# A table of elastic constant C11, elastic constant C12 and elastic constant C13 for crystals of space group I4mm

We worked through 10 crystals of space group I4mm in UPET, computing the elastic constant C11, elastic constant C12 and elastic constant C13 of each with PET-OMAD-S, and the results went into the table below.

```
crystal	C11 (GPa)	C12 (GPa)	C13 (GPa)
SrMg2AlIn	42	37.67	28
SrPdGe3	104	62.83	61
ZrTi3Ge2	154	117.70	77
YSc3InN5	363	78.95	104
ScAlGaN3	427	36.65	158
Zr2NbCN2	429	212.73	107
Zr2Hf2TiN5	431	211.85	101
Hf2NbCN2	466	218.90	107
Hf2NbC2N	476	197.37	95
Ti2NbCN2	494	216.58	120
```

Crystals whose elastic constant C12 was higher usually had an elastic constant C11 that was higher as well, with some exceptions. One exception was SrPdGe3 against ScAlGaN3. SrPdGe3 had the higher elastic constant C12 (62.83 GPa against 36.65 GPa), yet its elastic constant C11 was lower, 104 GPa against 427 GPa. We saw the same thing again with Zr2NbCN2 and Hf2NbC2N. Of the two, Zr2NbCN2 had the higher elastic constant C12 (212.73 GPa versus 197.37 GPa), and still it had the lower elastic constant C11, 429 GPa versus 476 GPa. Down the group, Ti2NbCN2 216.58 GPa, Zr2NbCN2 212.73 GPa, Hf2NbCN2 218.90 GPa, the elastic constant C12 went up at some steps and down at others.

Calculations of this sort did not show which of these crystals can be made, and some of them have only ever existed on paper.